We calculated the lattice parameter a and Fermi velocity of 6 crystals of the CsCl type that contain gold with WC, using SIESTA 5.4.2. The results are shown in the table below.

```
crystal  a (Å)  mean Fermi velocity (×10⁵ m/s)
ZnAu     3.139                          14.981
MgAu     3.269                          13.282
MnAu     3.177                           7.033
TiAu     3.226                           2.749
AuPt     3.191                           4.290
NiAu     3.023                           2.265
```

The lattice parameter a spans a range from 3.023 Å for NiAu up to 3.269 Å for MgAu. These are the smallest and largest values in the table. The lattice parameter a and the Fermi velocity show no clear connection in these results.